Gap between filled and empty levels and defect formation energy across point defects in crystals that contain oxygen

The following table gathers the gap between filled and empty levels and defect formation energy of 7 point defects in crystals that contain oxygen. All values come from calculations with PBE, carried out in CP2K 2026.2.

```
crystal    crystal structure                                               defect  gap between filled and empty levels (eV)  defect formation energy (eV)
LaY2ScO6                  R3     Sc-on-Y antisite (site 2 of 2), cell of 40 atoms                                     4.254                          −0.1
GeSn3O8                 P2/m    Ge-on-Sn antisite (site 1 of 2), cell of 24 atoms                                     0.039                           0.2
SrCdAg4O4                 C2           Ag vacancy (site 2 of 2), cell of 29 atoms                                     0.000                           0.7
ZrO2                    Pbcn                          O vacancy, cell of 23 atoms                                     1.056                           1.3
ZrTiO4                  Pnc2                  Ti-on-Zr antisite, cell of 24 atoms                                     2.738                           1.4
Ga4GeO8                 C2/m  O vacancy (next to 1 Ga and 2 Ge), cell of 25 atoms                                     2.321                           3.8
YSc3O6                    R3           Sc vacancy (site 1 of 3), cell of 39 atoms                                     0.212                          13.0
```

Of the crystals in the table, the Sc-on-Y antisite in LaY2ScO6 has the largest gap between filled and empty levels, 4.254 eV, and the Ag vacancy in SrCdAg4O4 the smallest, 0.000 eV. In this table, the gap between filled and empty levels and the defect formation energy show no clear relation to each other.

We treat the defects as neutral, with energies that refer to exchanging atoms with the pure elements.